### Computed gap between filled and empty levels and substitution energy of carbon-doped crystals that contain germanium

This table holds the gap between filled and empty levels and substitution energy that I calculated for 14 carbon-doped crystals that contain germanium. The calculations were done with PBEsol in Quantum ESPRESSO 7.5.

| crystal | crystal structure | defect | gap between filled and empty levels (eV) | substitution energy (eV) |
|---|---|---|---|---|
| Ge6Te5S | P1 | C-doped, cell of 24 atoms | 0.124 | 4.159 |
| Ge3N4 | Fd-3m | C-doped, cell of 28 atoms | 0.000 | 3.324 |
| SiGe5N8 | Cc | C-doped, cell of 28 atoms | 1.010 | 3.163 |
| Si2GeN4 | Cc | C-doped, cell of 28 atoms | 0.773 | 3.160 |
| Ge3Sn3N8 | P-6 | C-doped, cell of 28 atoms | 0.000 | 2.822 |
| Ge2PBr | – | C-doped, sheet, cell of 32 atoms | 0.000 | 2.342 |
| SiGe | R-3m | C-doped, −1% biaxial strain in the (0001) plane, cell of 28 atoms | 0.387 | 1.437 |
| Mg2SiGeN4 | P2_1 | C-doped, cell of 32 atoms | 0.563 | 4.036 |
| Si3Ge3N8 | Cc | C-doped, cell of 28 atoms | 0.000 | 3.256 |
| Zr3Ge3N8 | R-3m | C-doped, cell of 28 atoms | 0.000 | 3.480 |
| Si5Ge | C2/m | C-doped, cell of 24 atoms | 0.050 | 1.573 |
| Ge2SnN4 | Imma | C-doped, cell of 28 atoms | 0.000 | 2.994 |
| Hf3Ge3N8 | R3 | C-doped, cell of 28 atoms | 0.682 | 2.245 |
| ZrSi2Ge3N8 | R-3m | C-doped, cell of 28 atoms | 0.208 | 3.450 |

Within this set, the substitution energy does not follow the gap between filled and empty levels in any recognizable manner. The defects are neutral, and their energies are for atoms exchanged with the pure elements.